## The density of states near the Fermi level and defect formation energy of niobium vacancies

Below are the density of states near the Fermi level and defect formation energy of 11 niobium vacancies. None of these numbers comes from experiment. They were all calculated in VASP at the PBEsol level.

| crystal | crystal structure | defect | DOS within 0.4 eV of the Fermi level (states/eV per atom) | defect formation energy (eV) |
|---|---|---|---|---|
| TiNbAl6 | Cmmm | Nb vacancy, cell of 31 atoms | 0.350 | 2.7 |
| Nb2AsP | Imm2 | Nb vacancy (next to 2 As and 4 P), −0.75% biaxial strain in the (001) plane, cell of 35 atoms | 0.445 | 4.4 |
| Nb2PC | P6_3/mmc | Nb vacancy, cell of 31 atoms | 0.275 | 4.0 |
| YNbB4 | Pmmm | Nb vacancy, cell of 23 atoms | 0.228 | 5.4 |
| TaNbC2 | P-6m2 | Nb vacancy, cell of 35 atoms | 0.587 | 4.5 |
| Nb2CN | Pmm2 | Nb vacancy (next to 4 C and 2 N), cell of 31 atoms | 0.457 | 4.8 |
| TiNbCN | R3m | Nb vacancy, cell of 27 atoms | 0.287 | 3.8 |
| Nb2PdSe3S3 | – | Nb vacancy (next to 4 S and 3 Se), sheet, cell of 26 atoms | 0.194 | 5.6 |
| Nb5Se4 | I4/m | Nb vacancy (7-fold site), cell of 26 atoms | 0.459 | -1.0 |
| NbMoB4 | Pmmm | Nb vacancy, cell of 23 atoms | 0.357 | 1.8 |
| TaNbRu6 | P4/mmm | Nb vacancy, cell of 31 atoms | 1.172 | 4.7 |

Start with the extremes. The Nb vacancy in TaNbRu6 has the highest density of states near the Fermi level in the table, at 1.172 states/eV per atom. The Nb vacancy in Nb2PdSe3S3 has the lowest, at 0.194 states/eV per atom. Now compare defect formation energy and density of states near the Fermi level. In this table there is no clear relation between them. The defect energies refer to exchange of atoms with the pure elements. The defects themselves are neutral.